# Density and volume per atom across crystals that contain zirconium

For 10 crystals that contain zirconium, the table gives density and volume per atom. Everything in it was computed with PET-OMAD-S in UPET 0.3.1. The mean atomic mass column comes straight from the formula, not from the calculations.

| crystal | structure | density (g/cm³) | volume per atom (Å³) | mean atomic mass (u) |
|---|---|---|---|---|
| ZrMoO4F2 | Pmmm | 3.8 | 15.7 | 36.1 |
| ZrTi3Si4 | Pmm2 | 4.8 | 15.1 | 43.4 |
| Zr3Si3N8 | R-3m | 5.1 | 10.8 | 33.6 |
| Zr3TiSi4 | Pm | 5.4 | 16.6 | 54.2 |
| Zr2CN | Fd-3m | 7.1 | 12.2 | 52.1 |
| Zr4CN3 | Cmmm | 7.2 | 12.0 | 52.4 |
| ZrNi2Sn | Heusler | 9.0 | 15.1 | 81.8 |
| ZrHf3Ni4Sn4 | P-43m | 10.0 | 18.4 | 111.4 |
| ZrRu3C | Pm-3m | 10.2 | 13.3 | 81.3 |
| ZrHf2Nb2N5 | Immm | 10.5 | 11.1 | 70.4 |

ZrHf2Nb2N5 has the highest density in the table (10.5 g/cm³), and ZrMoO4F2 has the lowest density (3.8 g/cm³). As a rule, a higher density goes along with a higher mean atomic mass in this table, though it doesn't hold for every pair. ZrHf2Nb2N5 and ZrNi2Sn go against it. The density of ZrHf2Nb2N5 is higher than that of ZrNi2Sn (10.5 g/cm³ and 9.0 g/cm³), but the mean atomic mass of ZrHf2Nb2N5 is lower: 70.4 u compared with 81.8 u. More room per atom is what makes ZrNi2Sn less dense than ZrHf2Nb2N5: 15.1 Å³ versus 11.1 Å³. That outweighs the heavier atoms of ZrNi2Sn, since density is just mean atomic mass over volume per atom. The mean density is 5.1 g/cm³ among the 3 crystals that contain silicon and 8.3 g/cm³ among the remaining ones. Bear in mind that some of these crystals exist only on paper, and calculations like these don't show which ones can be made.